### Calculated formation energy, density of states at the Fermi level and Fermi velocity of crystals of space group P4/mmm

For 7 crystals of space group P4/mmm, the formation energy, density of states at the Fermi level and Fermi velocity were calculated with LDA using GPAW 26.7.0, and the results are given below.

```
crystal,formation energy (eV/atom),DOS at the Fermi level (states/eV per atom),mean Fermi velocity (×10⁵ m/s)
Al2PdRu,-0.8512,0.20,7.676
Ga2PtRu,-0.4972,0.26,7.580
Al2CuRu,-0.5082,0.31,6.514
Al2NiRu,-0.6962,0.34,5.485
Ga2NiRu,-0.4005,0.35,5.492
Ga2IrRu,-0.4052,0.36,6.291
ZrNbN2,-1.8057,0.41,9.180
```

Of all entries, ZrNbN2 has the highest density of states at the Fermi level, at 0.41 states/eV per atom, and Al2PdRu the lowest, at 0.20 states/eV per atom. Within this set of crystals, the Fermi velocity cannot be inferred from the density of states at the Fermi level, since no clear connection between the two is present. The average density of states at the Fermi level differs between the 3 crystals that contain aluminium (0.28 states/eV per atom) and the rest of the table (0.34 states/eV per atom).